The calculations covered 6 films that contain oxygen. They were done in VASP 6.6.1 with rVV10. The table records the electron affinity, band gap and ionisation energy for each. Before these calculations, the structures were relaxed with PBE.

```
crystal           crystal structure                     film  electron affinity (eV)  band gap (eV)  ionisation energy (eV)
Na2TaNbO6(11-20)                R-3                   11.1 Å                   3.777            2.8                    6.58
LuScO3(001)                       –   12 Å, O at the surface                   2.533            3.7                    6.26
Lu2Sc2SeO5(001)                   –  12 Å, Se at the surface                   4.549            0.5                    5.02
TiO2(100)                         –   14 Å, O at the surface                   5.558            2.2                    7.74
HfO2(100)                  P4_2/nmc                    7.2 Å                   2.400            3.6                    6.02
LaCuSeO(100)                 P4/nmm                    8.1 Å                   2.538            1.3                    3.79
```

The band gap was largest for LuScO3(001) (3.7 eV) and smallest for Lu2Sc2SeO5(001) (0.5 eV). A larger band gap generally went with a smaller electron affinity. This was a tendency, not a strict rule. Compare Na2TaNbO6(11-20) with LaCuSeO(100). The band gap of Na2TaNbO6(11-20) was 2.8 eV, that of LaCuSeO(100) was 1.3 eV. The electron affinity came to 3.777 eV and 2.538 eV. So the electron affinity of Na2TaNbO6(11-20) was larger, against the tendency.